## Change in volume per atom, distance to the site's neighbours and density of states near the Fermi level computed for cadmium-doped crystals

The change in volume per atom, distance to the site's neighbours and density of states near the Fermi level given below for 19 cadmium-doped crystals come from calculations with PBEsol in the unnamed plane-wave code.

```
crystal      crystal structure                                                                defect  change in volume (%)  mean distance to neighbours (Å)  DOS within 0.4 eV of the Fermi level (states/eV per atom)
Sc6In2O                  Fm-3m                                            Cd-doped, cell of 36 atoms                  −0.1                           3.1355                                                        1.0
Ti2In5                  P4/mbm                                            Cd-doped, cell of 28 atoms                  −0.1                           3.0188                                                        0.7
ScAl                      R-3m   Cd-doped, +4.5% biaxial strain in the (111) plane, cell of 32 atoms                   0.2                           3.0081                                                        0.6
Ti3Au                    Pm-3n                                            Cd-doped, cell of 64 atoms                   0.4                           2.8607                                                        1.0
Al3Pt2                   P-3m1  Cd-doped, −0.8% biaxial strain in the (0001) plane, cell of 45 atoms                   0.7                           2.8476                                                        0.2
CaAl2              cubic Laves                                            Cd-doped, cell of 48 atoms                   0.5                           2.8472                                                        0.5
InAs                 rock salt                                            Cd-doped, cell of 32 atoms                  −0.4                           2.8331                                                        0.6
GaPt5P                  P4/mmm                                            Cd-doped, cell of 28 atoms                   1.0                           2.8258                                                        0.3
Al3Ru2                  I4/mmm                                            Cd-doped, cell of 45 atoms                   1.0                           2.8128                                                        0.4
Al4CuPt3                    R3                                            Cd-doped, cell of 32 atoms                   1.8                           2.7323                                                        0.2
Ba2SrPt3Sb3                R32                                            Cd-doped, cell of 36 atoms                  −0.4                           2.7046                                                        0.5
Al6CoNiCu2                P3m1                                            Cd-doped, cell of 30 atoms                   2.5                           2.6967                                                        0.2
TiAl5Ru6                  Cmmm                                            Cd-doped, cell of 36 atoms                   1.2                           2.6578                                                        0.8
TiAlCu2                Heusler                                            Cd-doped, cell of 32 atoms                   1.0                           2.6576                                                        0.4
Lu2Zn17                   R-3m                                            Cd-doped, cell of 38 atoms                   1.6                           2.6552                                                        0.2
AlFeCo2                Heusler                                            Cd-doped, cell of 32 atoms                   1.4                           2.5259                                                        0.5
Ga4SbAs2N                 Pmm2                                            Cd-doped, cell of 32 atoms                   0.9                           2.3952                                                        0.1
MgMnMo2N4                P-3m1                                            Cd-doped, cell of 32 atoms                   1.9                           2.2775                                                        0.3
AlGaAsN                   P3m1    Cd-doped, −1% biaxial strain in the (0001) plane, cell of 36 atoms                   1.4                           2.1624                                                        0.2
```

Cd-doped Ba2SrPt3Sb3 and Cd-doped Al6CoNiCu2 have nearly the same distance to the site's neighbours (2.7046 Å and 2.6967 Å), yet their change in volume per atom differs clearly, −0.4 % against 2.5 %. There is a general tendency for the change in volume per atom to be smaller where the distance to the site's neighbours is larger. A counterexample is Cd-doped Al4CuPt3, whose distance to the site's neighbours (2.7323 Å) is larger than that of Cd-doped Ga4SbAs2N (2.3952 Å) but whose change in volume per atom (1.8 %) is larger than the value for Cd-doped Ga4SbAs2N (0.9 %). The same holds for Cd-doped Al3Pt2 relative to Cd-doped Ba2SrPt3Sb3, where the distance to the site's neighbours is larger for Cd-doped Al3Pt2 (2.8476 Å versus 2.7046 Å) while the change in volume per atom is larger for Cd-doped Al3Pt2, at 0.7 % against −0.4 %. The 3 crystals that contain indium have a mean change in volume per atom of −0.2 %, compared with 1.1 % for the others.